**Point defects in crystals that contain ruthenium: distance to the site's neighbours and change in volume per atom**

Below are 12 point defects in crystals that contain ruthenium. For each, the distance to the site's neighbours and change in volume per atom are given. The values come from PBEsol calculations in VASP 6.6.1.

| crystal | crystal structure | defect | mean distance to neighbours (Å) | change in volume (%) |
|---|---|---|---|---|
| La2InRu6Si3 | Pmm2 | Sr-doped, cell of 24 atoms | 3.465 | 0.1 |
| RuSb2 | Pnnm | Bi-doped, cell of 24 atoms | 2.906 | 0.7 |
| PaInRu2 | I4/mmm | 25% Sn, −0.8% biaxial strain in the (001) plane | 2.838 | 1.3 |
| Al2Ru | I4/mmm | Ir-doped, −0.5% biaxial strain in the (001) plane, cell of 27 atoms | 2.782 | 0.0 |
| PtRhRu2 | Pmm2 | 6.25% Au | 2.755 | 0.9 |
| Al4CuRu | P4/mmm | 6.25% Zn | 2.742 | -0.2 |
| RuSi | P2_13 | 6.25% Al | 2.694 | 0.2 |
| AlRu | CsCl type | 12.5% Sc | 2.658 | 2.7 |
| TaRuSb | half-Heusler | Co-doped, cell of 24 atoms | 2.595 | -1.2 |
| Al4NiRu | R-3m | Cu-doped, cell of 24 atoms | 2.517 | -0.5 |
| Al6Cu2Ru | P-3m1 | Mn-doped, cell of 36 atoms | 2.494 | 0.3 |
| RuP2 | Pnnm | 25% Ge | 2.460 | 4.6 |

RuP2 with 25% Ge has the largest change in volume per atom in the table, 4.6 %. Co-doped TaRuSb has the smallest change in volume per atom, -1.2 %. No consistent relation between the distance to the site's neighbours and the change in volume per atom appears in this set. Compare RuSi with 6.25% Al and AlRu with 12.5% Sc. Distance to the site's neighbours: 2.694 Å and 2.658 Å. Change in volume per atom: 0.2 % and 2.7 %. Similar distance to the site's neighbours, different change in volume per atom.